Computed values of the bulk modulus and mean nearest-neighbour distance are given for 9 crystals of two elements. We used CHGNet 0.3.0+D3(BJ) within the chgnet package.

| crystal | bulk modulus (GPa) | mean nearest-neighbour distance (Å) |
|---|---|---|
| HfSe2 (Pa-3) | 132.4 | 2.68 |
| GaAs (zinc blende) | 96.5 | 2.44 |
| MgTe (rock salt) | 62.3 | 2.94 |
| ZnTe (P6_222) | 60.1 | 2.68 |
| CdS (zinc blende) | 59.8 | 2.54 |
| AlSb (zinc blende) | 54.2 | 2.65 |
| AlAs (zinc blende) | 43.9 | 2.45 |
| CdTe (zinc blende) | 31.9 | 2.82 |
| HfSe2 (CdI2 type) | 30.1 | 2.66 |

At 132.4 GPa, HfSe2 (Pa-3) shows the highest bulk modulus of the set. HfSe2 (CdI2 type) shows the lowest, with 30.1 GPa. In this set, the mean nearest-neighbour distance does not follow the bulk modulus in any clear way.